The table below lists the elastic constant C44, Poisson's ratio, Young's modulus and lattice parameter a of 8 crystals of the CsCl type, calculated with optB88-vdW in VASP.

| crystal | C44 (GPa) | Poisson's ratio | Young's modulus (GPa) | a (Å) |
|---|---|---|---|---|
| FeRh | 104.19 | 0.34 | 195.3 | 3.0000 |
| AlRh | 102.79 | 0.31 | 226.6 | 3.0007 |
| MnRh | 100.86 | 0.31 | 210.8 | 3.0241 |
| ScCu | 48.20 | 0.31 | 103.4 | 3.2406 |
| MgAu | 48.02 | 0.34 | 83.1 | 3.2910 |
| MgAg | 48.56 | 0.32 | 74.5 | 3.3121 |
| ScAl | 86.50 | 0.29 | 98.4 | 3.3706 |
| ScCd | 57.15 | 0.30 | 86.8 | 3.5185 |

The lattice parameter a is largest for ScCd and smallest for FeRh, with values of 3.5185 Å and 3.0000 Å. Crystals with a higher Young's modulus mostly have a smaller lattice parameter a. For ScAl (Young's modulus 98.4 GPa, lattice parameter a 3.3706 Å) and MgAu (Young's modulus 83.1 GPa, lattice parameter a 3.2910 Å), the tendency fails: the higher Young's modulus belongs to ScAl, yet its lattice parameter a is larger. Averaged over the 3 crystals that contain rhodium, the lattice parameter a is 3.0083 Å, compared with 3.3466 Å for the rest.